Calculations with AM05+U in VASP provide the band gaps of 6 crystals of space group I-4, which are set out in the table below. The geometries were not relaxed anew here, but taken from an earlier relaxation with PBEsol. Unlike the other columns, the mean atomic mass is not calculated but simply follows from the formula of each crystal.

| crystal | band gap (eV) | mean atomic mass (u) |
|---|---|---|
| In2HgSe4 | 0.599 | 106.59 |
| In2CdSe4 | 0.947 | 93.99 |
| ZnIn2Se4 | 1.071 | 87.27 |
| CaIn2Se4 | 1.530 | 83.66 |
| ZnCdCl4 | 3.781 | 53.27 |
| Zr2HfTiO8 | 3.795 | 44.73 |

The largest band gap in the table is found for Zr2HfTiO8, namely 3.795 eV, and the smallest for In2HgSe4, namely 0.599 eV. Ordering the crystals by mean atomic mass gives precisely the opposite sequence to ordering them by band gap.